**Magnesium vacancies: outward shift of the neighbours and maximum shift of a host atom**

The table lists the outward shift of the neighbours and maximum shift of a host atom of 9 magnesium vacancies. All values were calculated with MEAM in LAMMPS 22 Jul 2025.

\begin{tabular}{lrrrr}
\hline
crystal & crystal structure & defect & mean outward shift of neighbours (Å) & max. shift of a host atom (Å) \\
\hline
Li11Mg & P-6m2 & Mg vacancy, cell of 47 atoms & 0.011 & 0.03 \\
LiMg7 & P-6m2 & Mg vacancy (site 2 of 3), +0.5\% biaxial strain in the (0001) plane, cell of 47 atoms & 0.001 & 0.04 \\
MgAl2 & P-3m1 & Mg vacancy, cell of 23 atoms & -0.005 & 0.07 \\
Mg7Al & P-6m2 & Mg vacancy (site 3 of 3), cell of 47 atoms & -0.014 & 0.04 \\
CaMg2 & P6\_3/mmc & Mg vacancy (12-fold site), cell of 35 atoms & -0.025 & 0.11 \\
Li3Mg2 & C2/m & Mg vacancy, cell of 34 atoms & -0.043 & 0.23 \\
LiMg & Amm2 & Mg vacancy, −1.5\% biaxial strain in the (10-10) plane, cell of 31 atoms & -0.045 & 0.13 \\
Y2Mg & R32 & Mg vacancy, cell of 23 atoms & -0.046 & 0.24 \\
Li2Mg & Cmcm & Mg vacancy, cell of 35 atoms & -0.101 & 0.77 \\
\hline
\end{tabular}

Crystals with a larger maximum shift of a host atom mostly have a smaller outward shift of the neighbours. The tendency has exceptions. The Mg vacancy in MgAl2 has a larger maximum shift of a host atom than the Mg vacancy in Mg7Al, at 0.07 Å against 0.04 Å. Yet its outward shift of the neighbours is larger, at -0.005 Å against -0.014 Å.